Here we present maximum atomic spin moment and density of states near the Fermi level for 6 point defects in crystals that contain copper, all calculated with r2SCAN+rVV10 in the unnamed code. All structures had been relaxed with r2SCAN before these calculations.

\begin{tabular}{lrrrr}
\hline
crystal & crystal structure & defect & max. spin moment of an atom (μB) & DOS within 0.4 eV of the Fermi level (states/eV per atom) \\
\hline
AlCu3Pt4 & I4/mmm & Co-doped, cell of 32 atoms & 2.00 & 0.40 \\
CuAsS & Pnma & Fe-doped, cell of 24 atoms & 2.73 & 0.10 \\
CoCu2Ag & P3m1 & 25\% Fe & 3.18 & 0.47 \\
Sr2FeCuSO3 & P4/nmm & 12.5\% Y & 3.85 & 0.18 \\
Cu3Sn & P6\_3/mmc & 16.7\% Mn & 3.95 & 0.31 \\
TiAlCu2 & Heusler & Mn-doped, cell of 32 atoms & 3.97 & 0.37 \\
\hline
\end{tabular}

Here the maximum atomic spin moment and the density of states near the Fermi level appear largely unrelated. At the two ends of the density of states near the Fermi level range sit CoCu2Ag with 25% Fe, with 0.47 states/eV per atom, and Fe-doped CuAsS, with 0.10 states/eV per atom.